## Crystals of space group Cm that contain sulfur: band gap and mean nearest-neighbour distance

This record gives calculated band gap and mean nearest-neighbour distance for 7 crystals of space group Cm that contain sulfur. The calculations were run in SIESTA with vdW-DF-cx. The mean atomic mass listed was obtained from the formula of each crystal.

```
crystal        mean atomic mass (u)  band gap (eV)  mean nearest-neighbour distance (Å)
TaW3TeS7                         90            0.0                               2.4496
TiWS4                            60            0.0                               2.4136
CdHgS2                           94            0.3                               2.5451
Cs2Y2Hg2Se3S3                    98            1.7                               2.7714
BaPbBiSbS6                       87            0.0                               2.6670
TaMo3TeS7                        68            0.0                               2.4463
Zn2SeS                           60            1.8                               2.3554
```

Crystals with a higher mean atomic mass generally had a larger mean nearest-neighbour distance as well. Against the tendency, TaW3TeS7 shows a higher mean atomic mass than BaPbBiSbS6 (90 u vs. 87 u), while its mean nearest-neighbour distance is smaller (2.4496 Å vs. 2.6670 Å). The mean nearest-neighbour distance was largest for Cs2Y2Hg2Se3S3 (2.7714 Å) and smallest for Zn2SeS (2.3554 Å). These calculations did not establish whether every crystal listed could be made. Some of them existed only on paper.